VASP was used to compute the substitution energy and distance to the site's neighbours of 10 point defects in crystals that contain selenium with rVV10. The table collects the results.

```
crystal,crystal structure,defect,substitution energy (eV),mean distance to neighbours (Å)
W4Te3Se5,Pm,"Ta-doped, cell of 24 atoms",-0.8,2.6745
WSe2,P6_3/mmc,"Ce-doped, cell of 24 atoms",-0.1,2.7796
GeSb2Te2Se2,–,"Bi-doped, sheet, cell of 28 atoms",0.7,3.0397
HfIn2Se3,P2_1/m,"Zn-doped, cell of 24 atoms",0.9,3.1658
Zr2TeSe2S,P3m1,"Ta-doped, cell of 24 atoms",1.7,2.6658
TiMoSe2S2,P3m1,"As-doped, cell of 24 atoms",1.7,2.5840
TaWSe3S,P3m1,"Fe-doped, cell of 24 atoms",1.9,2.4772
WMo3Te6Se2,P3m1,"Bi-doped, cell of 36 atoms",2.8,3.0072
Mo2TeSeS2,P3m1,"Sb-doped, cell of 36 atoms",3.6,2.6988
NbWSe4,P-6m2,"Sb-doped, cell of 24 atoms",3.7,2.7934
```

The distance to the site's neighbours ranges from 2.4772 Å for Fe-doped TaWSe3S up to 3.1658 Å for Zn-doped HfIn2Se3. The substitution energy and the distance to the site's neighbours vary here without a clear connection.